The values in the table were not taken from experiment but calculated with LDA in SIESTA 5.4.2: they gave the effective electron mass, effective hole mass and band gap of 8 crystals that contain oxygen. The structures used here had first been relaxed with a different method, r2SCAN. The mean atomic mass in the table was not a result of the calculations but followed directly from the formula.

| crystal | structure | electron mass (mₑ) | hole mass (mₑ) | band gap (eV) | mean atomic mass (u) |
|---|---|---|---|---|---|
| CaZn2O3 | P3m1 | 0.28 | 1.06 | 1.03 | 36 |
| KBiO2 | R-3m | 0.34 | 2.22 | 0.84 | 70 |
| AgAu3Bi4O8 | Imm2 | 0.36 | 1.58 | 1.06 | 104 |
| LiBiO2 | R-3m | 0.37 | 1.19 | 1.11 | 62 |
| K3LiO2 | Pn-3m | 0.41 | 3.78 | 1.57 | 26 |
| SnSiO4 | P321 | 0.57 | 1.44 | 2.26 | 35 |
| Li2TaNbO6 | R-3 | 0.59 | 1.65 | 2.72 | 38 |
| SiO2 | rutile | 0.59 | 1.26 | 5.50 | 20 |

As a rule, though not without exceptions, the crystals with the larger effective electron mass were also those with the larger band gap. This did not hold for KBiO2 and CaZn2O3. Although the effective electron mass was larger for KBiO2 (0.34 mₑ) than for CaZn2O3 (0.28 mₑ), the band gap of KBiO2 (0.84 eV) was smaller than that of CaZn2O3 (1.03 eV). The 3 crystals that contain bismuth had a mean effective electron mass of 0.36 mₑ, against 0.49 mₑ for the rest.